This table holds the calculated Poisson's ratio, volume per atom and transverse speed of sound of 11 crystals of space group I-4. The calculations were done in UPET 0.3.1 at the PET-MAD-S 1.6 level.

| crystal | Poisson's ratio | volume per atom (Å³) | transverse speed of sound (km/s) |
|---|---|---|---|
| ZnCdSn2Sb4 | 0.29 | 33.127 | 1.9 |
| Al4GaSb5 | 0.28 | 29.434 | 2.4 |
| Be2SiSnSb4 | 0.24 | 26.210 | 2.6 |
| AlGaAg2Se4 | 0.35 | 24.733 | 1.8 |
| Al4GaAs5 | 0.25 | 22.908 | 3.2 |
| BeCdSn2P4 | 0.27 | 22.603 | 2.9 |
| BeAg2SnS4 | 0.35 | 21.256 | 2.1 |
| Al4GaP5 | 0.25 | 20.472 | 4.2 |
| BaW2PbO8 | 0.39 | 15.882 | 1.5 |
| LiAlGeO4 | 0.26 | 12.112 | 3.3 |
| Al4GaN5 | 0.23 | 10.629 | 5.7 |

The Poisson's ratio is highest for BaW2PbO8 (0.39) and lowest for Al4GaN5 (0.23). The Poisson's ratio and the transverse speed of sound tend to move in opposite directions: where the Poisson's ratio is higher, the transverse speed of sound is usually lower. LiAlGeO4 and Be2SiSnSb4 go against this tendency. With a Poisson's ratio of 0.26, LiAlGeO4 is above Be2SiSnSb4 (0.24), while the transverse speed of sound of LiAlGeO4, 3.3 km/s, is higher than that of Be2SiSnSb4, 2.6 km/s.